The table holds calculated mean nearest-neighbour distance, bulk modulus, formation energy and Young's modulus. It covers 11 crystals of four elements. The calculations used MACE-MPA-0 in MACE 0.3.16.

```
crystal             mean nearest-neighbour distance (Å)  bulk modulus (GPa)  formation energy (eV/atom)  Young's modulus (GPa)
AlInAg2O4 (P-31m)                                2.0317              131.99                      −1.608                 140.17
MgAg2SiS4 (Aem2)                                 2.2820               53.88                      −0.646                  40.11
ZrHfPb2O6 (P4/mmm)                               2.2546              166.03                      −2.621                 206.59
HfSi2SnO8 (I-4m2)                                1.7228              205.19                      −2.790                 237.64
Mg2Zn3CdS6 (P3m1)                                2.3985               59.95                      −0.972                  61.64
Cu4SiGeO8 (I-4)                                  1.7824              110.54                      −1.274                  61.32
Fe3NiPt3Ir (P2/m)                                2.6267              224.75                      −0.094                 261.59
Ga3In2Sb2As3 (Cm)                                2.5787               49.57                      −0.222                  61.79
Zn4TeSe2S (Pm)                                   2.4507               53.37                      −0.652                  59.55
CaTiSO2 (P3m1)                                   2.1374              108.73                      −2.583                 103.68
Rb4CuIrC4 (P-3m1)                                2.1644               36.32                       0.097                  42.93
```

Rb4CuIrC4 has the highest formation energy in the table, 0.097 eV/atom. HfSi2SnO8 has the lowest formation energy, −2.790 eV/atom. In most cases a higher formation energy goes with a larger mean nearest-neighbour distance. This is a tendency, not a law. Not every pair fits. For Rb4CuIrC4 the formation energy is 0.097 eV/atom and the mean nearest-neighbour distance is 2.1644 Å. For Zn4TeSe2S they are −0.652 eV/atom and 2.4507 Å. The mean nearest-neighbour distance of Rb4CuIrC4 is smaller, although its formation energy is higher. The mean formation energy is −2.175 eV/atom for the 5 crystals that contain oxygen, and −0.415 eV/atom for the rest.